Listed below are 9 films that contain nitrogen with their density of states near the Fermi level, mean nearest-neighbour distance and work function. These are calculated values, obtained with PBEsol in Quantum ESPRESSO.

```
crystal         crystal structure                    film  DOS within 0.2 eV of the Fermi level (states/eV per atom)  mean nearest-neighbour distance (Å)  work function (eV)
HfTi3N2(010)                 Amm2                   7.0 Å                                                        0.8                                 2.05                3.66
NbN(11-20)              NiAs type                   4.4 Å                                                        0.8                                 2.03                4.05
Zr6BCN2(0001)                   –  10 Å, B at the surface                                                        0.8                                 2.23                5.02
Zr2HfN3(001)                 Immm                   4.8 Å                                                        0.6                                 2.20                3.22
ZrNbCN(11-20)                P3m1                   7.8 Å                                                        0.6                                 2.13                3.66
Ta2NbN3(10-10)                  –   9 Å, N at the surface                                                        0.5                                 2.03                4.70
HfMoN2(11-20)               P-6m2                   8.8 Å                                                        0.4                                 2.10                4.07
Nb2CN(11-20)                 P3m1                   4.9 Å                                                        0.4                                 1.99                4.02
Ti2CN(110)                 P4/mmm                   6.4 Å                                                        0.3                                 2.08                3.57
```

Of the crystals in the table, Zr6BCN2(0001) has the largest mean nearest-neighbour distance, at 2.23 Å, and Nb2CN(11-20) has the smallest mean nearest-neighbour distance, at 1.99 Å. As far as this table shows, the mean nearest-neighbour distance gives no clear indication of the density of states near the Fermi level.